### Surface energy and ionisation energy in a set of films that contain gallium

The table below lists the surface energy and ionisation energy of 12 films that contain gallium, as calculated with PBEsol in Quantum ESPRESSO.

```
crystal             crystal structure    film  surface energy (J/m²)  ionisation energy (eV)
GaSb(110)                 zinc blende   4.3 Å                  0.473                     4.8
GaIn4Sb5(100)                    Imm2   6.8 Å                  0.475                     4.6
AlGa2Sb2P(11-20)                 P3m1   8.4 Å                  0.538                     4.9
Ga5SbAs2P2(010)                    Cm   4.0 Å                  0.560                     5.3
Al3Ga2SbAs4(11-20)                R3m   6.1 Å                  0.722                     5.1
AlGa3As2P2(11-20)                 R3m   7.9 Å                  0.777                     5.3
Ga3AsP2(100)                     Imm2   7.8 Å                  0.803                     5.2
AlGa3InP5(11-20)                  R3m   5.9 Å                  0.875                     5.4
ZnGaTlO4(11-20)                   R3m   8.5 Å                  0.895                     5.9
AlGaO3(0001)                      R-3   4.4 Å                  1.214                     5.9
LaGaO3(001)                      Pnma  11.0 Å                  1.248                     6.1
GaAlN2(11-20)                     R3m   7.8 Å                  2.185                     5.7
```

Of all the entries, LaGaO3(001) shows the highest ionisation energy (6.1 eV) and GaIn4Sb5(100) the lowest (4.6 eV). As a rule, those crystals whose surface energy is higher also have an ionisation energy that is higher. Not every crystal fits. Ga3AsP2(100) has a higher surface energy than Ga5SbAs2P2(010) (0.803 J/m² against 0.560 J/m²), but a lower ionisation energy (5.2 eV against 5.3 eV).